### Density, volume per atom and maximum atomic spin moment calculated for crystals of space group C2/m

This table records the calculated density, volume per atom and maximum atomic spin moment for 17 crystals of space group C2/m. All calculations were done with rVV10 in the unnamed code.

```
crystal,density (g/cm³),volume per atom (Å³),max. spin moment of an atom (μB)
VNi3Te8,6.9,25.06,1.61
CoI2,6.1,28.41,1.68
ZrHfV2Se8,5.9,23.46,1.27
MoSn2Se6,5.9,25.40,0.57
FeI2,5.5,31.35,3.34
MnI2,5.1,33.53,4.40
CdFeBr4,4.9,27.47,3.47
MnPSe3,4.5,23.97,4.19
MoCl3,3.7,22.73,1.26
CoCl2,3.5,20.67,2.47
FeCl2,3.3,21.28,3.42
VCl2,3.2,21.06,2.33
MnFeCl4,3.2,22.08,4.34
NiPS4,3.1,19.49,0.58
MnPS3,2.9,20.86,4.26
CrPS4,2.8,20.53,2.59
CoC2S2N2,2.7,15.29,0.75
```

On the whole, the density was higher where the volume per atom was larger, although the tendency was not strict. Comparing MnI2 with VNi3Te8 went against the tendency: the volume per atom of MnI2 was larger (33.53 Å³ against 25.06 Å³), yet its density was lower (5.1 g/cm³ against 6.9 g/cm³). To convert the calculated structures into densities, we divided the mean atomic mass (in u) by the volume per atom (in Å³) and multiplied by 1.6605, which gave values in g/cm³. We compared the 3 crystals that contain iodine with the rest: their mean volume per atom was 31.10 Å³, compared with 22.10 Å³ for the others.